The table below lists the band gap and lattice parameter a of 10 crystals of space group I-42d, all calculated with r2SCAN+SOC in the unnamed plane-wave code.

```
crystal,band gap (eV),a (Å)
AgBSe2,2.100,5.7848
LiGaS2,3.620,5.5765
ZnSiAs2,1.370,5.6054
InCuSe2,0.000,5.8031
GaAuS2,0.226,5.6288
ZnBeTe2,2.096,5.8999
SiGeN2,0.000,5.0190
MgSiN2,4.046,4.5925
MgHgTe2,1.010,6.4903
GaCuS2,1.244,5.3187
```

LiGaS2 and GaAuS2 have nearly the same lattice parameter a (5.5765 Å and 5.6288 Å), but their values of band gap differ clearly: 3.620 eV against 0.226 eV. Across this set, knowing the lattice parameter a of a crystal says little about its band gap.